# Work function and density of states near the Fermi level for a set of sheets that contain niobium

Here you will find 8 sheets that contain niobium, each with its work function and density of states near the Fermi level. None of these values are measured. They come from r2SCAN calculations run in the unnamed code. All crystal structures were first relaxed with PBE+D3(BJ), and the calculations were then done on those structures.

```
crystal           form  work function (eV)  DOS within 0.2 eV of the Fermi level (states/eV per atom)
NbO2      single layer               7.202                                                        0.8
NbMoS4        3 layers               6.247                                                        0.5
NbWMo2S8      2 layers               6.021                                                        0.3
NbSeS     single layer               5.915                                                        0.7
NbMoSe4   single layer               5.628                                                        0.6
NbS2          2 layers               5.482                                                        0.6
NbWTe4        2 layers               5.042                                                        0.5
NbCoTe2   single layer               4.502                                                        0.7
```

Sorting by work function does not put the crystals in any recognisable order of density of states near the Fermi level. Compare NbWMo2S8 and NbSeS. Their work functions, 6.021 eV and 5.915 eV, are close, while their densities of states near the Fermi level are not: 0.3 states/eV per atom for NbWMo2S8, 0.7 states/eV per atom for NbSeS.